The following table gives 13 crystals of space group Pmmm together with their net spin moment per atom, degree of spin polarisation near the Fermi level and volume per atom, as obtained from PBEsol calculations run in Quantum ESPRESSO 7.5. Unlike the other columns, the mean atomic mass needs no calculation of this kind, since it is fixed by the formula.

```
crystal,net moment per atom (μB),mean atomic mass (u),degree of spin polarisation (%),volume per atom (Å³)
Cr3TlB4,0.098,50.45,0.33,9.7
Mn3Al2Co3N2,0.150,42.36,5.72,10.1
Hf3VN4,0.176,80.31,16.32,10.8
Mn2FeNi3,1.932,56.97,30.67,11.4
SrCaCo2O5,0.559,36.17,86.67,11.5
Co3Ag,1.280,71.17,71.42,12.1
Co2Ni3Pt3,0.902,109.90,67.59,12.3
MnFeCoPd,2.177,69.03,53.95,12.7
FeNiPdRh,1.219,80.97,8.48,12.7
CoNiPdPt,0.891,104.78,69.82,12.8
Co2PdPt,1.136,104.84,69.17,12.8
NiPtRhRu,0.187,114.44,7.96,13.2
Mn2PdPt,2.189,102.84,31.36,14.4
```

- At one end of the range is Mn2PdPt, whose volume per atom is largest in the table at 14.4 Å³, and at the other end is Cr3TlB4, whose volume per atom is smallest, at 9.7 Å³.
- If you sort the table by mean atomic mass, you will find that a higher mean atomic mass generally means a larger volume per atom.
- Look at Co2Ni3Pt3 and Mn2PdPt to see that the rule is not strict: Co2Ni3Pt3 has a higher mean atomic mass (109.90 u against 102.84 u), but a smaller volume per atom (12.3 Å³ against 14.4 Å³).